Crystals that contain hafnium: band gaps

Calculated band gaps are given for 13 crystals that contain hafnium, using PBE0 as implemented in VASP. The structures used here come from relaxations with PBEsol. No calculation enters the mean atomic mass, which is fixed by the formula.

```
crystal     structure  mean atomic mass (u)  band gap (eV)
Hf2TiPb3O9       P3m1                    78           4.80
HfO2           rutile                    70           6.35
HfO2           Pca2_1                    70           6.80
HfO2           P2_1/c                    70           6.44
HfCdO3           Pnma                    68           4.92
Ba2HfTiO6        Pmm2                    60           4.63
BaSrZrHfO6       Pmmm                    59           5.74
ZrHfO4         P2_1/m                    56           6.87
Sr2ZrHfO6      P4/mcc                    54           6.20
Zr3HfO8         P-43m                    48           6.59
Ca2HfSnO6        I4/m                    47           6.64
HfSiO4           Pmmm                    45           4.44
Zr2HfTiO8         P-1                    45           4.89
```

The tabulated values show no consistent link between band gap and mean atomic mass. Across the set, band gap spans 4.44 eV (HfSiO4) to 6.87 eV (ZrHfO4).